Table of density, formation energy, minimum direct gap and mean nearest-neighbour distance for crystals of space group Pm

This table contains calculated density, formation energy, minimum direct gap and mean nearest-neighbour distance for 14 crystals of space group Pm. Method: PBE. Program: VASP. PBE tends to overestimate volumes slightly relative to measurement. The densities are then slightly underestimated.

| crystal | density (g/cm³) | formation energy (eV/atom) | minimum direct gap (eV) | mean nearest-neighbour distance (Å) |
|---|---|---|---|---|
| Al4In4SbAs7 | 4.64 | -0.3096 | 0.3 | 2.547 |
| Si5Ge6Sn | 4.16 | 0.0552 | 0.3 | 2.434 |
| Al10SbAsP8 | 2.70 | -0.5371 | 0.4 | 2.398 |
| Hg2Pb2Se3S | 7.46 | -0.3206 | 0.5 | 2.735 |
| Y4Sc2AlInN8 | 5.61 | -1.3518 | 0.7 | 2.289 |
| AlGaSb2N4 | 5.47 | -0.1047 | 0.8 | 1.972 |
| AlGa2BP4 | 3.41 | -0.3152 | 0.8 | 2.187 |
| Al2GaInCd2O8 | 5.81 | -1.8940 | 1.0 | 1.987 |
| Sc3GaN4 | 4.13 | -1.3698 | 1.3 | 2.080 |
| Cs2SnPbBr3Cl3 | 4.04 | -1.4436 | 1.4 | 3.022 |
| Al3InO6 | 4.36 | -2.4159 | 1.9 | 1.847 |
| SrZrTiPbO6 | 6.32 | -2.8133 | 2.9 | 2.062 |
| Al2GaN3 | 4.16 | -1.0786 | 3.0 | 1.913 |
| ZrTi3O8 | 2.79 | -3.1242 | 3.1 | 1.872 |

A larger mean nearest-neighbour distance mostly goes with a smaller minimum direct gap in this set. An exception is Cs2SnPbBr3Cl3: its mean nearest-neighbour distance is larger than that of Y4Sc2AlInN8 (3.022 Å against 2.289 Å), but its minimum direct gap is larger (1.4 eV against 0.7 eV). Al3InO6 and ZrTi3O8 have nearly the same mean nearest-neighbour distance (1.847 Å and 1.872 Å), but their minimum direct gap differs clearly: 1.9 eV and 3.1 eV. Al3InO6 has the smallest mean nearest-neighbour distance in the table, at 1.847 Å. The largest mean nearest-neighbour distance, 3.022 Å, is found for Cs2SnPbBr3Cl3.